### Maximum atomic spin moment and density of states near the Fermi level of point defects in crystals that contain selenium

Unnamed-code calculations with r2SCAN+D3(BJ) give the maximum atomic spin moment and density of states near the Fermi level listed here for 6 point defects in crystals that contain selenium.

\begin{tabular}{lrrrr}
\hline
crystal & crystal structure & defect & max. spin moment of an atom (μB) & DOS within 0.4 eV of the Fermi level (states/eV per atom) \\
\hline
TiSe2 & CdI2 type & V-doped, cell of 27 atoms & 1.5 & 0.300 \\
TiVSn2Se8 & Cm & As-doped, cell of 24 atoms & 1.6 & 0.306 \\
VWSe2S2 & P3m1 & Bi-doped, cell of 24 atoms & 1.1 & 0.320 \\
NbSe2 & P6\_3/mmc & V-doped, cell of 24 atoms & 1.6 & 0.347 \\
TaSe2 & P6\_3/mmc & 6.25\% V & 1.7 & 0.421 \\
VSe2 & CdI2 type & P-doped, cell of 27 atoms & 1.3 & 0.509 \\
\hline
\end{tabular}

No clear trend links the maximum atomic spin moment to the density of states near the Fermi level in these crystals. Maximum atomic spin moment ranges from 1.1 μB for Bi-doped VWSe2S2 to 1.7 μB for TaSe2 with 6.25% V.